**Results for crystals that contain aluminium, density and volume per atom**

What follows is a table of density and volume per atom for 11 crystals that contain aluminium, computed with PBEsol in the unnamed plane-wave code. Mean atomic masses are taken from the formulas rather than calculated.

| crystal | structure | mean atomic mass (u) | density (g/cm³) | volume per atom (Å³) |
|---|---|---|---|---|
| AlNi2 | P-3m1 | 48.1 | 7.1 | 11.2 |
| Al3Ni5 | Amm2 | 46.8 | 6.9 | 11.3 |
| AlWB | Cmcm | 73.9 | 10.7 | 11.5 |
| AlCu3 | Cu3Au type | 54.4 | 7.5 | 12.0 |
| Al2Ru | P-1 | 51.7 | 6.3 | 13.7 |
| AlNi | rock salt | 42.8 | 5.1 | 13.8 |
| Al3Cu2 | P-3m1 | 41.6 | 4.8 | 14.5 |
| Al3Cu | P4/mmm | 36.1 | 4.1 | 14.7 |
| Al3Cu | P-4m2 | 36.1 | 4.0 | 14.8 |
| TiAl2 | Fddd | 33.9 | 3.5 | 16.2 |
| Sc3Al | P6_3/mmc | 40.5 | 3.2 | 21.0 |

Crystals with a higher density mostly have a smaller volume per atom, though not in every case. Compare AlWB with AlNi2: AlWB has the higher density, 10.7 g/cm³ against 7.1 g/cm³, while its volume per atom of 11.5 Å³ is larger than the 11.2 Å³ of AlNi2. Density is mean atomic mass over volume per atom. For AlWB the mass is 73.9 u, for AlNi2 it is 48.1 u, and this gap is large enough that AlWB is the denser crystal despite its larger volume per atom.